The mean nearest-neighbour distance and surface energy of 7 films that contain sulfur are given below. Each value is a calculated result. The calculations used PET-OMat-S in UPET 0.3.1.

| crystal | crystal structure | film | mean nearest-neighbour distance (Å) | surface energy (J/m²) |
|---|---|---|---|---|
| MgCdSeS(11-20) | P3m1 | 4.2 Å | 2.4515 | 0.311 |
| KMnS2(001) | C2/c | 7.3 Å | 2.4429 | 0.519 |
| ZrS2(001) | P2_1/c | 6.2 Å | 2.4359 | 0.412 |
| Zn2Cd3S5(010) | Cm | 7.9 Å | 2.3916 | 0.342 |
| Zn4TeS3(11-20) | P3m1 | 5.9 Å | 2.3428 | 0.270 |
| Zn3Cd2S5(11-20) | R3m | 4.0 Å | 2.3335 | 0.256 |
| GaCuS2(11-20) | P3m1 | 7.5 Å | 2.2515 | 0.234 |

Of all crystals here, KMnS2(001) has the highest surface energy. Its value is 0.519 J/m². The lowest surface energy is that of GaCuS2(11-20), at 0.234 J/m². The mean nearest-neighbour distance mostly grows with the surface energy. A few crystals may break this pattern. An exception: ZrS2(001) has a surface energy of 0.412 J/m², above the 0.311 J/m² of MgCdSeS(11-20). Its mean nearest-neighbour distance, 2.4359 Å, is smaller than the 2.4515 Å of MgCdSeS(11-20).